### Volume per atom, formation energy and minimum direct gap in a set of crystals of space group Pmn2_1

For 7 crystals of space group Pmn2_1 we calculated the volume per atom, formation energy and minimum direct gap with PBEsol, using GPAW, and the results are collected in the following table.

<table>
<tr><th>crystal</th><th>volume per atom (Å³)</th><th>formation energy (eV/atom)</th><th>minimum direct gap (eV)</th></tr>
<tr><td>Sr2Li2TeC</td><td>21.8</td><td>-0.303</td><td>0.593</td></tr>
<tr><td>GaInTeS</td><td>24.9</td><td>-0.379</td><td>0.990</td></tr>
<tr><td>ZnCu2SiS4</td><td>17.7</td><td>-0.595</td><td>1.361</td></tr>
<tr><td>MgCd2S3</td><td>23.9</td><td>-0.901</td><td>1.479</td></tr>
<tr><td>SnSiO4</td><td>10.0</td><td>-2.115</td><td>2.002</td></tr>
<tr><td>TaNbO5</td><td>13.8</td><td>-2.789</td><td>2.890</td></tr>
<tr><td>LaNbO4</td><td>15.3</td><td>-2.988</td><td>2.982</td></tr>
</table>

GaInTeS has the largest volume per atom here, 24.9 Å³, while SnSiO4 has the smallest volume per atom, 10.0 Å³. The volume per atom and the formation energy mostly rise together here.

LaNbO4 and SnSiO4 go against this. Although LaNbO4 has the larger volume per atom of the two, 15.3 Å³ against 10.0 Å³, its formation energy is lower, -2.988 eV/atom against -2.115 eV/atom. Among the crystals that contain oxygen, 3 in all, the mean volume per atom is 13.0 Å³, while the remaining crystals average 22.1 Å³.